Table of mean nearest-neighbour distance and formation energy for crystals that contain magnesium

The table lists the mean nearest-neighbour distance and formation energy of 14 crystals that contain magnesium, calculated with SevenNet-l3i5+D3(BJ) in SevenNet.

```
crystal,mean nearest-neighbour distance (Å),formation energy (eV/atom)
LaMgScO4 (I4mm),1.986,-3.06
MgSiO3 (R3c),1.816,-2.72
NaMgBO3 (C2/c),1.684,-2.49
Mg3ZnO4 (Pm-3m),2.118,-2.47
MgZn2O3 (Cmc2_1),1.979,-1.87
MgZnGe2O6 (Pmc2_1),1.930,-1.85
MgZn3S4 (Pmc2_1),2.342,-1.02
MgZn3S4 (Pm),2.342,-1.02
LiMgN (P4_2/mmc),2.137,-0.75
MgGeN2 (Pna2_1),1.916,-0.73
MgHgSe2 (P6_3mc),2.606,-0.67
Mg5ZnHg4Te6S4 (Pm),2.627,-0.57
MgZn2Hg2Te3S2 (Pm),2.586,-0.43
Mg3Sb2 (P-3m1),2.858,-0.34
```

Crystals with a higher formation energy tend to have a larger mean nearest-neighbour distance as well, though not without exceptions. One departure from this is found for MgGeN2 compared with Mg3ZnO4. The formation energy is higher for MgGeN2 (−0.73 eV/atom against −2.47 eV/atom), but the mean nearest-neighbour distance is smaller (1.916 Å against 2.118 Å).